The surface energy and mean nearest-neighbour distance of 8 films with (001) faces were computed at the MACE-MPA-0 level with MACE 0.3.16. The table below collects the results.

```
crystal,crystal structure,film,surface energy (J/m²),mean nearest-neighbour distance (Å)
BaSi(001),Cmcm,6.1 Å,0.5,2.85
NaBiSe2(001),Fd-3m,6.0 Å,0.2,2.83
TaNO(001),P2_1/c,7.7 Å,1.4,1.96
MgPb(001),Pmma,16.0 Å,0.4,3.22
Sr(001),fcc,18.0 Å,0.3,4.25
W(001),bcc,14.3 Å,4.1,2.72
Al(001),fcc,10.0 Å,1.0,2.85
GeO2(001),P4_12_12,5.5 Å,1.4,1.71
```

The calculated surface energy was highest for W(001) (4.1 J/m²) and lowest for NaBiSe2(001) (0.2 J/m²). Surface energy and mean nearest-neighbour distance tended to move in opposite directions: where the surface energy was higher, the mean nearest-neighbour distance was mostly smaller. Against this tendency, the mean nearest-neighbour distance of MgPb(001) (3.22 Å) was larger than that of NaBiSe2(001) (2.83 Å), even though its surface energy was higher (0.4 J/m² against 0.2 J/m²).